The table below lists the density, mean nearest-neighbour distance, band gap and density of states near the Fermi level of 8 crystals that contain potassium, as calculated with optB88-vdW in SIESTA.

| crystal | structure | density (g/cm³) | mean nearest-neighbour distance (Å) | band gap (eV) | DOS within 0.2 eV of the Fermi level (states/eV per atom) |
|---|---|---|---|---|---|
| KS | P6_3/mmc | 1.47 | 3.130 | 0.00 | 3.343 |
| KS | rock salt | 1.82 | 3.193 | 0.00 | 3.599 |
| KS | NiAs type | 2.07 | 3.170 | 0.00 | 1.192 |
| KCuCl3 | cubic perovskite | 3.03 | 2.630 | 0.00 | 0.335 |
| KHgBr3 | cubic perovskite | 4.61 | 3.016 | 0.00 | 0.160 |
| K2IrF6 | P-3m1 | 4.99 | 2.140 | 0.00 | 0.741 |
| KTa2AgS6 | Cmmm | 5.51 | 2.525 | 0.00 | 0.256 |
| KLaTa2O6 | Fm-3m | 8.02 | 2.186 | 0.00 | 0.300 |

Looking at the mean nearest-neighbour distance column, KS (rock salt) stands at the top with 3.193 Å, whereas K2IrF6, at 2.140 Å, has the smallest mean nearest-neighbour distance of the table. For most pairs of crystals in the table, the one whose density is higher has the smaller mean nearest-neighbour distance. The tendency does not hold for KS (rock salt) and KS (P6_3/mmc). Here the crystal with the higher density is KS (rock salt) (1.82 g/cm³ against 1.47 g/cm³), but the mean nearest-neighbour distance of KS (rock salt) (3.193 Å) is larger than that of KS (P6_3/mmc) (3.130 Å).